**Computed mean nearest-neighbour distance, layer spacing, work function and energy above the bulk for a set of sheets that contain selenium**

We calculate the mean nearest-neighbour distance, layer spacing, work function and energy above the bulk of 7 sheets that contain selenium with r2SCAN+D3(BJ), using VASP, and collect the results in the table below.

```
crystal         form  mean nearest-neighbour distance (Å)  layer spacing (Å)  work function (eV)  energy above the bulk (J/m²)
SrSbSe2F    2 layers                               2.5837             14.303                 4.9                         0.513
InSbSe3     2 layers                               2.7592              9.519                 5.5                         0.332
ZrHfTe2Se2  2 layers                               2.7398              6.588                 5.1                         0.352
ReMoSe4     2 layers                               2.5044              6.529                 4.3                         0.478
VSe2        2 layers                               2.4679              6.186                 5.2                         0.478
TiSe2       4 layers                               2.5467              6.059                 5.5                         0.433
CuSe        2 layers                               2.4112              5.442                 5.8                         0.651
```

CuSe has the highest energy above the bulk in the table, 0.651 J/m², and InSbSe3 has the lowest, 0.332 J/m². Sort the table by mean nearest-neighbour distance, and the energy above the bulk mostly decreases along it. Compare SrSbSe2F and ReMoSe4: the mean nearest-neighbour distance is 2.5837 Å for SrSbSe2F and 2.5044 Å for ReMoSe4, while the energy above the bulk is 0.513 J/m² and 0.478 J/m². So SrSbSe2F has the larger mean nearest-neighbour distance but a higher energy above the bulk.